We report here the mean nearest-neighbour distance and surface energy of 17 films with (100) faces. Each value comes from a MACE-MPA-0 calculation run in MACE 0.3.16.

```
crystal           crystal structure    film  mean nearest-neighbour distance (Å)  surface energy (J/m²)
GaIn2Te3(100)                  C2/m   6.4 Å                                 2.97                  0.264
NbWMo(100)                     Fmm2   8.0 Å                                 2.65                  3.176
Al6Ag(100)                     C2/m   8.7 Å                                 2.78                  0.948
Ti2GaSeS2(100)                   C2   3.5 Å                                 2.43                  0.401
TaNbN2(100)                    Imm2   5.8 Å                                 2.10                  2.539
Ti2O3(100)                     Pnma   7.9 Å                                 2.00                  0.429
GaIn3Te2Se2(100)                 C2   8.2 Å                                 2.68                  0.087
Ni2SiGe(100)                   P2_1  13.6 Å                                 2.38                  0.716
PdPtS2(100)                    P2/m  21.4 Å                                 2.33                  0.674
SiO2(100)                  P4_12_12  12.7 Å                                 1.59                  1.786
Ti2SiGe(100)                   C2/m   8.7 Å                                 2.61                  1.046
LaNiBP(100)                  P4/nmm  12.1 Å                                 2.18                  0.992
Sr4CoCuN4(100)                 C2/m  12.4 Å                                 2.11                  0.578
BiPO4(100)                     Cmcm  10.5 Å                                 1.69                  0.434
Ba2CuO3(100)                   Immm   3.8 Å                                 2.15                  0.563
ZrHfSi4(100)                   Pmma   7.3 Å                                 2.51                  1.832
Co2Si(100)                     Pnma   9.6 Å                                 2.31                  2.348
```

Comparing the surface energy with the mean nearest-neighbour distance across the table reveals no consistent pattern. The largest mean nearest-neighbour distance in the table belongs to GaIn2Te3(100), at 2.97 Å, and the smallest to SiO2(100), at 1.59 Å.